## Computed values: density, Fermi velocity and mean nearest-neighbour distance of crystals of space group R3m

This table holds calculated density, Fermi velocity and mean nearest-neighbour distance for 12 crystals of space group R3m. The method was r2SCAN+rVV10, run in the unnamed code.

| crystal | density (g/cm³) | mean Fermi velocity (×10⁵ m/s) | mean nearest-neighbour distance (Å) |
|---|---|---|---|
| Ag2HN | 7.4 | 2.219 | 1.65 |
| ReTeS | 9.1 | 2.897 | 2.49 |
| HfSiSnC | 8.2 | 3.648 | 2.21 |
| SiPbSb2 | 5.6 | 4.275 | 2.66 |
| CuGeAsTe | 5.8 | 4.503 | 2.43 |
| ZnSiSb2 | 5.1 | 4.962 | 2.57 |
| SiPbBi2 | 7.9 | 6.552 | 2.81 |
| Si2GeC | 3.9 | 6.700 | 2.03 |
| TaSnPbC | 9.6 | 6.758 | 2.34 |
| NbSnPbC | 7.9 | 6.843 | 2.35 |
| TiTaCN | 10.2 | 6.845 | 2.16 |
| SnGeSiC | 5.5 | 8.898 | 2.13 |

The highest Fermi velocity belongs to SnGeSiC, with 8.898 ×10⁵ m/s. The lowest Fermi velocity belongs to Ag2HN, with 2.219 ×10⁵ m/s. Sorting by mean nearest-neighbour distance does not sort by Fermi velocity. In this set they seem unrelated. For the 6 crystals that contain carbon, the Fermi velocity averages 6.615 ×10⁵ m/s. For all the others it averages 4.235 ×10⁵ m/s.